Calculations with PBE in VASP 6.6.1 gave the density of states near the Fermi level and maximum atomic spin moment of the 12 films with (001) faces that contain ruthenium shown below.

```
crystal          crystal structure                     film  DOS within 0.2 eV of the Fermi level (states/eV per atom)  max. spin moment of an atom (μB)
Fe5Ru2(001)                      –  10 Å, Ru at the surface                                                       0.99                               2.5
CoRu(001)                     P2/m                   19.1 Å                                                       1.45                               1.5
Co5Ru(001)                    P2/m                   12.4 Å                                                       1.14                               1.8
FeCo2Ni2Ru(001)                  –  12 Å, Ru at the surface                                                       1.27                               2.7
AlNi2Ru2(001)                    –   7 Å, Ni at the surface                                                       1.55                               0.6
Fe5Ni7Ru2(001)                   –   9 Å, Ru at the surface                                                       1.27                               2.8
SrRuO3(001)                   Pnma                    8.4 Å                                                       0.39                               1.4
Ba2RuO4(001)                I4/mmm                    6.8 Å                                                       0.51                               1.3
Fe2Ru(001)                    Fmmm                   18.7 Å                                                       1.19                               2.8
FeCoRu(001)                      –  12 Å, Ru at the surface                                                       1.42                               2.5
Fe2NiRu2(001)                    –   7 Å, Ru at the surface                                                       1.65                               2.4
AlCo2Ru2(001)                    –   7 Å, Co at the surface                                                       1.55                               2.1
```

The 6 crystals that contain iron have a mean maximum atomic spin moment of 2.6 μB, against 1.4 μB for the others. Sorting by density of states near the Fermi level gives no consistent order in maximum atomic spin moment.